Calculated Poisson's ratio, mean nearest-neighbour distance and maximum zone-centre phonon frequency without LO shift of crystals of space group Cmm2

The Poisson's ratio, mean nearest-neighbour distance and maximum zone-centre phonon frequency without LO shift of 21 crystals of space group Cmm2 were computed with PET-OMat-S. UPET was used for all runs, and the table shows the results.

```
crystal       Poisson's ratio  mean nearest-neighbour distance (Å)  max. phonon at Γ, no LO shift (cm⁻¹)
TaAgW2                  0.417                               2.7469                                   189
TiTaNbMo3               0.388                               2.7279                                   222
NbMo                    0.375                               2.7520                                   235
Ta5W3                   0.374                               2.7743                                   186
TaNbW2                  0.359                               2.7632                                   202
TaNbNiMo3               0.356                               2.6371                                   245
Cu5Ir3                  0.346                               2.5824                                   231
Nb3W4Mo                 0.338                               2.7538                                   232
TaIr2RuO8               0.333                               1.9937                                   772
Mg3Zn2Hg3Se8            0.328                               2.5587                                   294
Zr2NbVO8                0.322                               2.0355                                   760
Hf2NbVO8                0.319                               2.0321                                   775
Mg3Zn3Cd2Te8            0.317                               2.7517                                   272
NbVIr2O8                0.316                               1.9800                                   771
TiIr2WO8                0.316                               1.9511                                   785
KEuZn5Pd5               0.301                               2.6970                                   247
Fe7NiB4                 0.279                               2.1435                                   546
Fe7CoB4                 0.274                               2.1419                                   547
Hf2SiGeO8               0.260                               1.8878                                   816
Co7Ru                   0.237                               2.4731                                   275
TaWMo2Si8               0.195                               2.6267                                   408
```

- Crystals with a higher maximum zone-centre phonon frequency without LO shift mostly have a smaller mean nearest-neighbour distance.
- Compare Mg3Zn3Cd2Te8 with Cu5Ir3. The maximum zone-centre phonon frequency without LO shift is 272 cm⁻¹ for Mg3Zn3Cd2Te8 and 231 cm⁻¹ for Cu5Ir3. The mean nearest-neighbour distance is 2.7517 Å for Mg3Zn3Cd2Te8 and 2.5824 Å for Cu5Ir3, so it is larger for the crystal with the higher maximum zone-centre phonon frequency without LO shift.
- NbMo and TiTaNbMo3 form one more exception. The maximum zone-centre phonon frequency without LO shift is higher for NbMo (235 cm⁻¹) than for TiTaNbMo3 (222 cm⁻¹). The mean nearest-neighbour distance, however, is larger for NbMo. It is 2.7520 Å, compared with 2.7279 Å for TiTaNbMo3.
- Of all crystals in the table, Ta5W3 has the largest mean nearest-neighbour distance and Hf2SiGeO8 the smallest.